### The distance to the site's neighbours and change in volume per atom of point defects in crystals that contain silicon

The table below lists the distance to the site's neighbours and change in volume per atom of 14 point defects in crystals that contain silicon, all calculated with PET-OMat-S in UPET.

```
crystal    crystal structure                                           defect  mean distance to neighbours (Å)  change in volume (%)
TiSi2                   Fddd                        V-doped, cell of 36 atoms                            2.648                −0.879
BaSi2                   Pnma                       Ti-doped, cell of 24 atoms                            2.603                −0.509
Si3Pb                    R3m                       Al-doped, cell of 28 atoms                            2.594                 0.197
Ni3Si                 P4/mmm  12.5% Sb, +2% biaxial strain in the (001) plane                            2.571                 1.633
Pd2Si                  P-62m                       Li-doped, cell of 27 atoms                            2.535                −0.584
Si3GeSn                  R3m                       Al-doped, cell of 30 atoms                            2.495                 0.719
ZnSiP2                 I-42d                       Sn-doped, cell of 32 atoms                            2.490                 2.378
Si7Ge3                  Imm2                                         16.7% As                            2.478                 0.166
Si4Ge7Sn                  Cm                                          8.33% P                            2.449                 0.036
SiGe2C                  Pmm2                                          6.25% P                            2.395                 1.788
Mg2SiSnN4                I-4                        S-doped, cell of 32 atoms                            2.202                 3.550
Si6GeC5                 Pmm2                                            20% B                            2.040                 3.587
HfSiO4              I4_1/amd                       Pd-doped, cell of 48 atoms                            1.891                 2.049
Si5GeN8                   Pm                                           20% Al                            1.830                 3.588
```

A quick scan shows that the change in volume per atom ranges from −0.879 % for V-doped TiSi2 up to 3.588 % for Si5GeN8 with 20% Al. As a general pattern, the change in volume per atom tends to be smaller where the distance to the site's neighbours is larger. Some crystals may not follow it. Not every pair follows it. Compare Ni3Si with 12.5% Sb and Si4Ge7Sn with 8.33% P: the distance to the site's neighbours of Ni3Si with 12.5% Sb is 2.571 Å, that of Si4Ge7Sn with 8.33% P is 2.449 Å, but for the change in volume per atom we find 1.633 % for Ni3Si with 12.5% Sb and 0.036 % for Si4Ge7Sn with 8.33% P, so the change in volume per atom of Ni3Si with 12.5% Sb is larger.